Distance to the site's neighbours and change in volume per atom of point defects in crystals that contain gallium

The distance to the site's neighbours and change in volume per atom of 12 point defects in crystals that contain gallium are tabulated below. I obtained them from calculations with SevenNet-l3i5, carried out in SevenNet 0.13.0.

| crystal | crystal structure | defect | mean distance to neighbours (Å) | change in volume (%) |
|---|---|---|---|---|
| GaAs | I-4m2 | Cd-doped, −3% biaxial strain in the (001) plane, cell of 32 atoms | 2.59 | 0.915 |
| GaTe | NiAs type | Cd-doped, cell of 36 atoms | 3.06 | 0.390 |
| Ga2O3 | C2/m | Al-doped, cell of 30 atoms | 1.79 | −0.852 |
| Ga3B4P7 | I-4m2 | 25% Al | 2.31 | 8.630 |
| GaAlAs2 | P3m1 | Ti-doped, cell of 36 atoms | 2.50 | 0.350 |
| GdMgGa | P-62m | 16.7% Si | 3.00 | −1.218 |
| GaCuTe2 | I-42d | Pb-doped, +2% biaxial strain in the (001) plane, cell of 32 atoms | 3.03 | 3.079 |
| GaIn4Sb5 | R3m | 20% Te | 3.01 | 2.341 |
| YScGa4N6 | Cm | 25% Zn | 2.04 | 2.068 |
| Ga2AsN | P3m1 | 16.7% O | 2.17 | 2.402 |
| GaAuO2 | P6_3/mmc | 12.5% Zn | 2.10 | 0.417 |
| Ga2CuAsS2 | I-4m2 | Zn-doped, cell of 30 atoms | 2.41 | −0.525 |

No crystal in the table exceeds Ga3B4P7 with 25% Al in change in volume per atom (8.630 %), and none falls below GdMgGa with 16.7% Si (−1.218 %). There is no consistent pattern linking distance to the site's neighbours to change in volume per atom among these entries. GdMgGa with 16.7% Si and Pb-doped GaCuTe2 have nearly the same distance to the site's neighbours (3.00 Å and 3.03 Å) but clearly different changes in volume per atom (−1.218 % and 3.079 %).